Crystals of four elements: calculated transverse speed of sound and formation energy

Calculations with UPET 0.3.1 at the PET-MAD-S 1.6 level supply the transverse speed of sound and formation energy of the 10 crystals of four elements assembled in the table. Mean atomic masses are included for reference and follow from the formulas rather than from any calculation.

| crystal | structure | transverse speed of sound (km/s) | mean atomic mass (u) | formation energy (eV/atom) |
|---|---|---|---|---|
| Cd2Hg2SeS3 | Pmm2 | 1.464 | 100.1 | -0.518 |
| Cs2BiSbTe4 | C2/m | 1.495 | 138.4 | -0.690 |
| Cs2NaLaCl6 | Fm-3m | 1.792 | 64.0 | -2.489 |
| SiGeSeS3 | P1 | 2.369 | 46.0 | -0.552 |
| AlGaIn4As6 | Cm | 2.380 | 83.8 | -0.414 |
| Al5In2AsP6 | Cm | 3.480 | 44.7 | -0.605 |
| Hf2WCN2 | P3m1 | 3.571 | 96.8 | -1.009 |
| ZrTi3Si3Ge | Pm | 4.014 | 49.0 | -0.785 |
| B4As2PN | R3m | 4.394 | 29.8 | -0.054 |
| YSc3Al2N6 | Cm | 5.098 | 30.1 | -1.770 |

In most of these crystals a higher transverse speed of sound is matched by a lower mean atomic mass, although this holds as a tendency rather than a rule. A counterexample is provided by Hf2WCN2, whose transverse speed of sound is higher than that of SiGeSeS3 (3.571 km/s against 2.369 km/s) while its mean atomic mass is higher (96.8 u against 46.0 u).